# Volume per atom and density for a set of crystals of space group I-42m

This table gives the volume per atom and density of 11 crystals of space group I-42m, as obtained from PET-OMAD-S calculations carried out in UPET. No calculation is needed for the mean atomic mass, which follows from the formula.

| crystal | volume per atom (Å³) | mean atomic mass (u) | density (g/cm³) |
|---|---|---|---|
| Cs3TaO8 | 18.446 | 59.0 | 5.309 |
| Au2HgSiTe4 | 30.454 | 141.6 | 7.722 |
| Ga4Sn3Pb | 23.262 | 105.3 | 7.515 |
| In4SbAs2P | 28.919 | 95.2 | 5.468 |
| In4BiP3 | 27.988 | 95.1 | 5.645 |
| GaAl3As4 | 22.872 | 56.3 | 4.087 |
| NiSi3P4 | 17.273 | 33.4 | 3.207 |
| Cu2HgSnTe4 | 29.651 | 119.6 | 6.698 |
| LiZr4CuSb6 | 21.745 | 97.2 | 7.420 |
| Li2HgSiSe4 | 23.513 | 69.8 | 4.930 |
| Al3InAs4 | 24.082 | 61.9 | 4.270 |

The density is highest for Au2HgSiTe4 (7.722 g/cm³) and lowest for NiSi3P4 (3.207 g/cm³). Looking down the table, one sees that the mean atomic mass mostly follows the density: crystals with a higher density usually have a higher mean atomic mass. Cs3TaO8 is an exception to this trend: its density is higher than that of Li2HgSiSe4 (5.309 g/cm³ against 4.930 g/cm³), yet its mean atomic mass is lower (59.0 u against 69.8 u). Its heavier atoms would make Li2HgSiSe4 denser, but its volume per atom of 23.513 Å³, against 18.446 Å³ for Cs3TaO8, more than offsets this. Density is mean atomic mass divided by volume per atom, which explains the result completely. The mean density is 4.608 g/cm³ for the 3 crystals that contain arsenic and 6.056 g/cm³ for all other entries. Not all of these crystals are necessarily possible to make. Calculations like these cannot settle that, and some are known only on paper.